The table lists the calculated volume per atom and density of 10 crystals of the CsCl type, obtained with PBE in the unnamed code. The mean atomic mass is not a calculated result but follows from the chemical formula.

| crystal | mean atomic mass (u) | volume per atom (Å³) | density (g/cm³) |
|---|---|---|---|
| SeO | 47.5 | 12.52 | 6.3 |
| CaO | 28.0 | 12.63 | 3.7 |
| RbRe | 135.8 | 26.13 | 8.6 |
| BiC | 110.5 | 17.34 | 10.6 |
| VI | 88.9 | 24.19 | 6.1 |
| SrO | 51.8 | 15.39 | 5.6 |
| TiAs | 61.4 | 16.33 | 6.2 |
| BaTe | 132.5 | 38.24 | 5.8 |
| MgO | 20.2 | 9.41 | 3.6 |
| TiS | 40.0 | 14.24 | 4.7 |

A higher density tends to go with a higher mean atomic mass. The tendency does not hold for SeO and BaTe: the density of SeO is higher (6.3 g/cm³ against 5.8 g/cm³), while its mean atomic mass is lower (47.5 u against 132.5 u). Although the atoms of BaTe are heavier than those of SeO, each occupies 38.24 Å³ against 12.52 Å³, which makes BaTe the less dense crystal.